Calculated values of the change in volume per atom and gap between filled and empty levels are reported here for 18 point defects in crystals that contain calcium. All calculations used HSE06 as implemented in the unnamed code.

\begin{tabular}{lrrrr}
\hline
crystal & crystal structure & defect & change in volume (\%) & gap between filled and empty levels (eV) \\
\hline
CaGe2O5 & Pbam & Si-doped, cell of 32 atoms & -1.5 & 4.91 \\
Ca3SnO & Pm-3m & Si-doped, cell of 40 atoms & -1.0 & 0.41 \\
CaPdBN & P4/nmm & O-doped, cell of 32 atoms & -0.2 & 0.00 \\
CaV2O5 & Pmmn & N-doped, cell of 32 atoms & -0.1 & 2.91 \\
Ca2Nb2O7 & Fd-3m & Na-doped, cell of 44 atoms & 0.1 & 1.04 \\
CaO2 & C2/c & 5.56\% Y & 0.4 & 0.00 \\
CaVO2 & C2/m & Ti-doped, cell of 32 atoms & 0.4 & 1.85 \\
CaCuAs & P6\_3/mmc & Ge-doped, cell of 24 atoms & 0.7 & 0.00 \\
CaP & P-62m & Sb-doped, cell of 72 atoms & 1.0 & 0.98 \\
Ca2Sn3O8 & C2/m & Ta-doped, cell of 26 atoms & 1.0 & 0.00 \\
CaHf2PbO6 & Imm2 & La-doped, cell of 40 atoms & 1.1 & 0.00 \\
CaF2 & fluorite & 6.25\% Ba & 2.8 & 9.24 \\
BaSrCa2Sb2O & I4mm & As-doped, cell of 35 atoms & 4.2 & 0.00 \\
CaSiO3 & cubic perovskite & S-doped, cell of 40 atoms & 4.6 & 4.32 \\
SrCa4O5 & C2/m & P-doped, cell of 30 atoms & 5.3 & 1.21 \\
CaTiO3 & Pnma & P-doped, cell of 40 atoms & 5.5 & 1.44 \\
Ca2NiN2 & I4/mmm & As-doped, cell of 30 atoms & 5.6 & 1.69 \\
CaAl2O4 & P2\_1/m & Pb-doped, cell of 28 atoms & 7.1 & 1.10 \\
\hline
\end{tabular}

Comparing change in volume per atom with gap between filled and empty levels across the table reveals no clear trend. Of all entries, the change in volume per atom is largest for Pb-doped CaAl2O4, at 7.1 %, and smallest for Si-doped CaGe2O5, at −1.5 %.